**Table of maximum atomic spin moment, work function and density of states near the Fermi level: films that contain nickel**

This table covers 10 films that contain nickel. Their maximum atomic spin moment, work function and density of states near the Fermi level come from PBEsol calculations run in SIESTA 5.4.2. Structures come from a prior relaxation with PBE.

```
crystal        crystal structure    film  max. spin moment of an atom (μB)  work function (eV)  DOS within 0.2 eV of the Fermi level (states/eV per atom)
Ni3Pt(100)                  C2/m  12.7 Å                              0.75                 5.3                                                      1.723
Ni3Pt2(100)                 C2/m  11.2 Å                              0.85                 5.1                                                      1.646
CoNiSi(110)         half-Heusler   3.8 Å                              1.19                 4.2                                                      1.647
Fe3Ni2(100)                 C2/m   5.8 Å                              2.78                 4.4                                                      1.117
Fe4Ni(010)                  Fmmm   6.0 Å                              2.89                 4.6                                                      0.969
FeNi(110)                 P4/mmm   5.3 Å                              2.97                 4.5                                                      1.015
Fe3Co2Ni(110)             P4/mmm   6.1 Å                              2.99                 4.8                                                      0.751
Fe2NiRu(110)              P4/mmm   8.4 Å                              3.05                 4.6                                                      1.407
MnFeNi2(100)               I-4m2   7.1 Å                              3.99                 4.0                                                      1.010
MnNiSb(110)         half-Heusler   8.3 Å                              4.10                 4.2                                                      0.338
```

- At 4.10 μB, the maximum atomic spin moment of MnNiSb(110) is the largest in the set, and at 0.75 μB, that of Ni3Pt(100) is the smallest.
- Where the maximum atomic spin moment is larger, the density of states near the Fermi level is usually lower.
- Fe2NiRu(110) and Fe4Ni(010) run against this tendency: Fe2NiRu(110) has the larger maximum atomic spin moment (3.05 μB against 2.89 μB), yet its density of states near the Fermi level is higher, 1.407 states/eV per atom against 0.969 states/eV per atom.
- Of the crystals listed, 6 contain iron. Their mean maximum atomic spin moment is 3.11 μB, while that of the others is 1.72 μB.